Films with (010) faces: calculated density of states near the Fermi level, net spin moment per atom and surface energy

For 10 films with (010) faces, the density of states near the Fermi level, net spin moment per atom and surface energy listed here were calculated with PBE, using the unnamed code.

```
crystal,crystal structure,film,DOS within 0.2 eV of the Fermi level (states/eV per atom),net moment per atom (μB),surface energy (J/m²)
Zr2Ti2VN5(010),Immm,4.4 Å,0.585,0.1,1.225
FeCoB2(010),P2_1/m,7.5 Å,0.607,0.3,3.024
ZrTiFe2H2(010),Amm2,6.0 Å,0.621,0.2,1.512
FeB(010),Pnma,5.9 Å,0.944,0.7,3.100
GdScSi2(010),Amm2,8.3 Å,0.956,1.9,1.583
CrSb2(010),Pnnm,3.4 Å,1.026,1.4,0.674
Ni2AgAu(010),C2/m,4.2 Å,1.036,0.3,1.216
Fe2CoPt(010),Immm,6.4 Å,1.043,2.0,1.905
FeNi(010),Cmmm,5.4 Å,1.051,1.8,2.276
Co9Cu(010),Amm2,6.3 Å,1.126,1.6,2.557
```

With 2.0 μB, Fe2CoPt(010) has the largest net spin moment per atom in the table, and Zr2Ti2VN5(010) has the smallest, at 0.1 μB. In general, a larger net spin moment per atom goes together with a higher density of states near the Fermi level, though not in every case.

For GdScSi2(010), the net spin moment per atom of 1.9 μB exceeds the 0.3 μB of Ni2AgAu(010), yet its density of states near the Fermi level is lower, 0.956 states/eV per atom against 1.036 states/eV per atom, contrary to the trend. In the comparison of Fe2CoPt(010) with Co9Cu(010), the tendency is also broken. Here Fe2CoPt(010) shows the larger net spin moment per atom, 2.0 μB as opposed to 1.6 μB, but a density of states near the Fermi level of 1.043 states/eV per atom that is lower than the 1.126 states/eV per atom of Co9Cu(010).